This table collects calculated lattice parameter a and density for 13 crystals of space group Pm-3m that contain oxygen. The calculations used LDA and were carried out in SIESTA 5.4.2.

| crystal | a (Å) | density (g/cm³) |
|---|---|---|
| Ca4Se3O | 5.608 | 3.9 |
| Ba3PbO | 5.364 | 6.8 |
| Li8S3O | 5.370 | 1.8 |
| Ba3SrO4 | 5.363 | 6.1 |
| Mg3SnO | 4.321 | 4.3 |
| Sr3CaO4 | 4.999 | 4.9 |
| Zn3CdO4 | 4.351 | 7.5 |
| Ca4SeO3 | 5.076 | 3.6 |
| Ca3PbO | 4.734 | 5.4 |
| Li3ClO | 3.804 | 2.2 |
| CaCd3O4 | 4.663 | 7.2 |
| Li8SO3 | 4.838 | 2.0 |
| Sr3PbO | 5.052 | 6.3 |

Zn3CdO4 shows the highest density in the table (7.5 g/cm³). The lowest density belongs to Li8S3O (1.8 g/cm³). Knowing the lattice parameter a of a crystal here says little about its density. With lattice parameter a values of 5.370 Å and 5.363 Å, Li8S3O and Ba3SrO4 are close in lattice parameter a. Their density values, 1.8 g/cm³ and 6.1 g/cm³, are not. LDA usually gives volumes slightly smaller than measured, and so densities slightly too high.